# Crystals of space group R3m that contain phosphorus: band gap, density and volume per atom

Here we give the band gap, density and volume per atom of 9 crystals of space group R3m that contain phosphorus. The values come from RPBE calculations in SIESTA. Note one point about the mean atomic mass. It is taken from the formula, not calculated.

| crystal | band gap (eV) | mean atomic mass (u) | density (g/cm³) | volume per atom (Å³) |
|---|---|---|---|---|
| GaIn3P4 | 0.39 | 67.26 | 4.27 | 26.1 |
| Ga3InP4 | 0.85 | 55.99 | 4.00 | 23.2 |
| AlInP2 | 1.44 | 50.94 | 3.48 | 24.3 |
| AlGa3P4 | 1.65 | 45.01 | 3.45 | 21.7 |
| GaAlP2 | 1.70 | 39.66 | 3.06 | 21.5 |
| Al8As5P3 | 1.47 | 42.71 | 3.06 | 23.2 |
| Al5As3P2 | 1.56 | 42.16 | 3.03 | 23.1 |
| Al2AsP | 1.49 | 39.96 | 2.91 | 22.8 |
| Al2PN | 0.00 | 24.74 | 2.64 | 15.6 |

GaIn3P4 has the largest volume per atom in the table, 26.1 Å³. Al2PN has the smallest, 15.6 Å³. The mean atomic mass and the volume per atom tend to rise together. A higher mean atomic mass usually comes with a larger volume per atom.

Compare AlGa3P4 and Al5As3P2: mean atomic mass 45.01 u and 42.16 u, volume per atom 21.7 Å³ and 23.1 Å³. Here the crystal with the higher mean atomic mass has the smaller volume per atom, against the trend. Split the table in two. The 3 crystals that contain indium have a mean volume per atom of 24.5 Å³. The remaining ones average 21.3 Å³.